**Survey of volume per atom and band gap across crystals of space group P-3m1 that contain sulfur**

This table reports calculated volume per atom and band gap for 10 crystals of space group P-3m1 that contain sulfur. All values come from PBEsol calculations performed in GPAW.

| crystal | volume per atom (Å³) | band gap (eV) |
|---|---|---|
| Zn2PbS3 | 18.640 | 0.000 |
| Ta3Nb3C2S4 | 13.972 | 0.000 |
| Ta2SnPbS4 | 20.789 | 0.000 |
| Hg2PbS3 | 21.931 | 0.000 |
| Ce2SO2 | 17.671 | 0.000 |
| Cd2PbS3 | 21.416 | 0.421 |
| Mg2PbS3 | 20.053 | 1.149 |
| Ba3P2S8 | 24.772 | 1.687 |
| BaCa2S3 | 25.413 | 1.853 |
| BaLi2S2 | 22.277 | 2.628 |

Moving down the group for the element that varies gives Zn2PbS3 0.000 eV, Cd2PbS3 0.421 eV, Hg2PbS3 0.000 eV, a sequence in which the band gap follows no single direction. A positive relation between band gap and volume per atom is apparent. Crystals whose band gap is larger generally have a larger volume per atom, though not in every case. An exception is Mg2PbS3. Its band gap (1.149 eV) is larger than that of Hg2PbS3 (0.000 eV), yet its volume per atom, 20.053 Å³, is smaller than the 21.931 Å³ of Hg2PbS3. Of the crystals in the table, 3 contain barium. Their band gap averages 2.056 eV, against 0.224 eV for the others.